## Computed elastic constant C33, density and elastic constant C11 of crystals that contain tellurium

Let's look at 12 crystals that contain tellurium. We use the unnamed code with PBE+D3(BJ) to calculate their elastic constant C33, density and elastic constant C11, and the table sums them up.

| crystal | structure | C33 (GPa) | density (g/cm³) | C11 (GPa) |
|---|---|---|---|---|
| PtSnTe4 | P3m1 | 64 | 8.25 | 91.53 |
| HfTiTe4 | P-3m1 | 60 | 7.60 | 80.54 |
| ScNbTe4 | P-6m2 | 55 | 6.64 | 53.11 |
| As4Te3S3 | R3m | 49 | 5.58 | 104.48 |
| ZrHf2Te3Se3 | P3m1 | 49 | 7.42 | 84.05 |
| AlSbTeSe2 | R3m | 45 | 5.69 | 81.15 |
| GaInTeSe | P-6m2 | 37 | 5.46 | 67.60 |
| In2TeS | P3m1 | 34 | 5.29 | 58.33 |
| Ga3InTe2Se2 | P3m1 | 33 | 5.41 | 70.45 |
| GaInTe2 | R3m | 33 | 5.65 | 59.32 |
| Sn2TeSeS2 | P3m1 | 31 | 5.56 | 81.09 |
| CaAsTe3 | R-3 | 12 | 5.06 | 47.63 |

Elastic constant C33 and density tend to move together here: a higher elastic constant C33 usually comes with a higher density. Compare In2TeS with Sn2TeSeS2. With 34 GPa against 31 GPa, In2TeS has the higher elastic constant C33, yet its density of 5.29 g/cm³ comes out lower than the 5.56 g/cm³ we find for Sn2TeSeS2. A calculation like this does not settle whether all these crystals can be made. Some of them exist only on paper.